The values in the table below are the elastic constant C13 and shear modulus of 9 crystals of space group R-3m, calculated with r2SCAN using the unnamed code. The mean atomic mass follows from the formula of each crystal and is not one of the calculated results.

```
crystal,mean atomic mass (u),C13 (GPa),shear modulus (GPa)
KBiO2,70.0,45,40.7
Cu4GeTe5,96.5,56,31.3
InAgS2,71.7,54,20.2
NbW4,165.7,208,136.0
ScAgO2,46.2,84,39.7
K4CdAs2,59.8,7,7.8
CuBiO2,76.1,97,20.5
Y2ScGaN4,43.6,93,83.6
Ti2Co3Ir3,106.1,138,152.0
```

The elastic constant C13 and the shear modulus broadly go together here, so that a higher elastic constant C13 usually comes with a higher shear modulus. Not every pair fits, though. CuBiO2 has an elastic constant C13 of 97 GPa and KBiO2 one of 45 GPa, so CuBiO2 is the one with the higher elastic constant C13, and still its shear modulus of 20.5 GPa is lower than the 40.7 GPa of KBiO2.